Calculated values of Young's modulus, longitudinal speed of sound and mean nearest-neighbour distance for 18 crystals that contain niobium are collected in the table. All calculations used PET-OMat-S and were run in UPET 0.3.1.

\begin{tabular}{lrrrr}
\hline
crystal & structure & Young's modulus (GPa) & longitudinal speed of sound (km/s) & mean nearest-neighbour distance (Å) \\
\hline
NbMo5N6 & C2/m & 510.67 & 8.265 & 2.1673 \\
Nb4C5 & I4/m & 365.60 & 8.150 & 2.1841 \\
TaNb4C5 & C2/m & 405.92 & 7.511 & 2.2298 \\
Ta3Nb3C2N4 & Pmm2 & 481.33 & 7.150 & 2.2282 \\
NbRuN & P4/nmm & 378.49 & 7.094 & 2.1149 \\
TaNbC2 & C2/m & 426.81 & 6.960 & 2.2298 \\
Ta5Nb3N8 & Amm2 & 456.33 & 6.825 & 2.2142 \\
Hf3Nb2Mo3N8 & Pm & 371.21 & 6.646 & 2.2196 \\
Ba2YNbO6 & Fm-3m & 192.92 & 6.325 & 2.2483 \\
TiNbCo4 & R3m & 266.69 & 6.319 & 2.4840 \\
Nb3WC2 & Cm & 264.15 & 6.121 & 2.1665 \\
TaNbSi2 & Immm & 199.01 & 5.574 & 2.6019 \\
Ta5Nb3C2N2 & Pm & 262.34 & 5.452 & 2.1817 \\
NbMn & R-3m & 75.93 & 5.256 & 2.6007 \\
ZrNbSiGe & Pmm2 & 108.78 & 5.253 & 2.6755 \\
TaNbW2 & P4mm & 191.68 & 4.548 & 2.7890 \\
Nb5Ag3 & C2/m & 94.69 & 4.506 & 2.6641 \\
NbSnBi & Cc & 121.16 & 3.980 & 2.9344 \\
\hline
\end{tabular}

NbMo5N6 has the highest Young's modulus in the table, at 510.67 GPa, and NbMn the lowest, at 75.93 GPa. Crystals with a higher longitudinal speed of sound tend to have a higher Young's modulus as well. One departure from this trend concerns Nb4C5 and Ta5Nb3N8. Although the longitudinal speed of sound of Nb4C5 is higher (8.150 km/s versus 6.825 km/s), its Young's modulus is lower (365.60 GPa versus 456.33 GPa). A further exception is NbMn, which has a higher longitudinal speed of sound than NbSnBi (5.256 km/s against 3.980 km/s) but a lower Young's modulus (75.93 GPa against 121.16 GPa). The 6 crystals that contain nitrogen have a mean Young's modulus of 410.06 GPa, the others one of 226.11 GPa.